This page collects the minimum direct gaps of 15 crystals that contain fluorine, as calculated with PBEsol in SIESTA 5.4.2. Before these calculations, all structures had been relaxed using r2SCAN. The mean atomic mass was worked out from the formula of each crystal, not from the calculations.

```
crystal     structure  mean atomic mass (u)  minimum direct gap (eV)
Cs2PtH3F3        Fmm2                    58                      2.7
K2NaAlF6        Fm-3m                    24                      7.1
Li2SnF6          P321                    27                      5.3
KAsF6             R-3                    29                      5.3
K3SiF7         P4/mbm                    25                      6.2
LiMnF3            R-3                    24                      2.9
La2In2N3F3         Pm                    61                      1.4
Li2SiF6          P321                    17                      8.4
La2Lu2N3F3         Pm                    73                      1.9
Li2PbF6          P321                    37                      3.3
La2Y2N3F3          Pm                    55                      2.1
YOF            P4/nmm                    41                      5.2
La2Sc2N3F3         Pm                    47                      2.0
CsScTl2F6        I4/m                    70                      4.1
BaZnF4         Cmc2_1                    46                      4.9
```

The minimum direct gap is largest for Li2SiF6 and smallest for La2In2N3F3, at 8.4 eV and 1.4 eV respectively. Crystals with a larger minimum direct gap mostly show a lower mean atomic mass, with some exceptions.

One exception is YOF against LiMnF3: YOF has the larger minimum direct gap (5.2 eV against 2.9 eV), yet its mean atomic mass is higher, at 41 u compared with 24 u. Averaged over the 4 entries that contain nitrogen, the minimum direct gap comes to 1.9 eV, against 5.0 eV for the remaining crystals.